Using PBE within VASP 6.6.1, we calculated the maximum shift of a host atom and maximum atomic spin moment of 9 point defects in crystals that contain sulfur. The results are collected in the table.

```
crystal    crystal structure                                             defect  max. shift of a host atom (Å)  max. spin moment of an atom (μB)
Ce2TeS2                P-3m1                       Te vacancy, cell of 29 atoms                            0.3                               1.1
MgCdS2                  P3m1                       Mg vacancy, cell of 35 atoms                            0.1                               0.2
KCrS2                   R-3m                       Cr vacancy, cell of 27 atoms                            0.3                               2.7
GaInAg2S4                I-4         Ag vacancy (site 2 of 2), cell of 31 atoms                            0.1                               0.0
Cr2FeS4               spinel                        S vacancy, cell of 27 atoms                            0.3                               3.0
Sc4Se3S3                   –  Sc vacancy (site 1 of 2), sheet, cell of 19 atoms                            0.8                               0.4
BaFe2S4                 I4/m                  Ba interstitial, cell of 29 atoms                            1.2                               2.5
ScInS3              P6_3/mmc                       Sc vacancy, cell of 29 atoms                            0.1                               0.1
Mg8SeS7                 P3m1         Mg vacancy (site 4 of 8), cell of 47 atoms                            0.1                               0.3
```

The maximum atomic spin moment generally follows the maximum shift of a host atom, being larger in crystals whose maximum shift of a host atom is larger. One departure from the trend concerns the Sc vacancy in Sc4Se3S3 and the Cr vacancy in KCrS2: the maximum shift of a host atom of the Sc vacancy in Sc4Se3S3 is larger (0.8 Å versus 0.3 Å), yet its maximum atomic spin moment (0.4 μB) is smaller than that of the Cr vacancy in KCrS2 (2.7 μB). Similarly, the Ba interstitial in BaFe2S4 and the S vacancy in Cr2FeS4 depart from the trend: although the maximum shift of a host atom of the Ba interstitial in BaFe2S4 is larger (1.2 Å compared with 0.3 Å), its maximum atomic spin moment is smaller (2.5 μB versus 3.0 μB). Among the crystals considered, the S vacancy in Cr2FeS4 has the largest maximum atomic spin moment (3.0 μB), while the Ag vacancy in GaInAg2S4 has the smallest (0.0 μB).